# The density of states near the Fermi level and substitution energy of point defects in crystals that contain magnesium from calculation

For each of 12 point defects in crystals that contain magnesium, we calculated the density of states near the Fermi level and substitution energy with PBE, using GPAW, and the results are collected in the table below.

| crystal | crystal structure | defect | DOS within 0.4 eV of the Fermi level (states/eV per atom) | substitution energy (eV) |
|---|---|---|---|---|
| Mg2SnPCl3 | P4/mmm | Al-doped, cell of 28 atoms | 0.15 | -0.9 |
| LiMg2Pt | R-3m | Au-doped, +2% biaxial strain in the (111) plane, cell of 32 atoms | 0.35 | -0.4 |
| MgAlAg2 | Heusler | Pd-doped, cell of 32 atoms | 0.24 | -1.5 |
| Mg7Ti | P-6m2 | Ag-doped, cell of 24 atoms | 0.69 | -0.3 |
| MgCu2 | cubic Laves | Li-doped, cell of 24 atoms | 0.38 | 0.2 |
| MgB2 | P6/mmm | Fe-doped, cell of 24 atoms | 0.27 | 0.2 |
| Mg2CuAgAs2 | P-4m2 | Ge-doped, cell of 24 atoms | 0.16 | 0.6 |
| MgCuAs | P4/nmm | Be-doped, cell of 24 atoms | 0.15 | 0.9 |
| Mg3Au | P6_3/mmc | Hg-doped, cell of 32 atoms | 0.29 | 1.0 |
| MgAl2 | Cmcm | Cd-doped, cell of 36 atoms | 0.42 | 0.1 |
| Li2Mg3As2S | P4/mmm | Sb-doped, cell of 32 atoms | 0.17 | 0.5 |
| Mg6HgSn | P4/mmm | As-doped, cell of 32 atoms | 0.37 | -0.3 |

The mean density of states near the Fermi level is 0.16 states/eV per atom for the 3 crystals that contain arsenic and 0.35 states/eV per atom for all other crystals in the table. If you compare the substitution energy with the density of states near the Fermi level crystal by crystal, no clear trend appears.

We treat every defect as neutral, and the defect energies assume that atoms are exchanged with the pure elements.